### Elastic constant C12, shear modulus and effective hole mass of crystals of three elements

The values below are calculated with PBE in Quantum ESPRESSO and cover the elastic constant C12, shear modulus and effective hole mass of 11 crystals of three elements.

| crystal | structure | C12 (GPa) | shear modulus (GPa) | hole mass (mₑ) |
|---|---|---|---|---|
| ScAlO3 | R3c | 165 | 98.06 | 1.114 |
| PbTiO3 | cubic perovskite | 117 | 90.78 | 0.449 |
| SiSnC2 | P6_3mc | 86 | 114.44 | 0.479 |
| YAlN2 | P4/mmm | 61 | 131.65 | 0.186 |
| SrZn2N2 | P-3m1 | 48 | 74.53 | 0.195 |
| CaPbS2 | P4/mmm | 45 | 32.31 | 0.131 |
| Ca3Se2S | P-6m2 | 30 | 29.86 | 0.611 |
| Cd5Te2S3 | I-4m2 | 27 | 15.06 | 0.178 |
| AlGa2As3 | I-4m2 | 22 | 40.44 | 0.104 |
| PtSn3S8 | R-3m | 21 | 26.40 | 1.579 |
| CsPbBr3 | cubic perovskite | 6 | 7.98 | 0.180 |

The data show a broad trend in which the elastic constant C12 is higher where the shear modulus is higher. Compared with ScAlO3, YAlN2 has a higher shear modulus (131.65 GPa against 98.06 GPa) but a lower elastic constant C12 (61 GPa against 165 GPa), contrary to the trend. Crystals that contain sulfur, 4 in number, reach a mean shear modulus of 25.91 GPa, while the others reach 79.70 GPa. Of all crystals listed, YAlN2 shows the highest shear modulus, at 131.65 GPa, while CsPbBr3 shows the lowest, at 7.98 GPa.